# Table of mean nearest-neighbour distance, energy above the bulk and layer spacing, sheets that contain bismuth

The following table contains the mean nearest-neighbour distance, energy above the bulk and layer spacing of 8 sheets that contain bismuth. All values are calculated, using r2SCAN+D3(BJ) in VASP.

<table>
<tr><th>crystal</th><th>form</th><th>mean nearest-neighbour distance (Å)</th><th>energy above the bulk (J/m²)</th><th>layer spacing (Å)</th></tr>
<tr><td>BiI3</td><td>2 layers</td><td>3.089</td><td>0.181</td><td>7.031</td></tr>
<tr><td>BiTeI</td><td>3 layers</td><td>3.117</td><td>0.270</td><td>7.071</td></tr>
<tr><td>BiSbS3</td><td>2 layers</td><td>2.534</td><td>0.272</td><td>9.284</td></tr>
<tr><td>Bi2S3</td><td>3 layers</td><td>2.773</td><td>0.307</td><td>9.355</td></tr>
<tr><td>Bi2Te3</td><td>2 layers</td><td>3.097</td><td>0.321</td><td>10.493</td></tr>
<tr><td>In2BiSbTe6</td><td>2 layers</td><td>2.968</td><td>0.330</td><td>10.256</td></tr>
<tr><td>Bi3SbTeSe3S2</td><td>2 layers</td><td>2.819</td><td>0.336</td><td>9.790</td></tr>
<tr><td>Sc2BiSbTe6</td><td>2 layers</td><td>2.934</td><td>0.484</td><td>10.384</td></tr>
</table>

On the whole, the layer spacing is larger where the energy above the bulk is higher, though the tendency is not strict. Bi3SbTeSe3S2 and Bi2Te3 run against this tendency. Bi3SbTeSe3S2 has the higher energy above the bulk of the two (0.336 J/m² against 0.321 J/m²), yet its layer spacing is smaller (9.790 Å against 10.493 Å). Taking the 4 crystals that contain antimony as a group gives a mean layer spacing of 9.928 Å, compared with 8.488 Å for the rest of the table.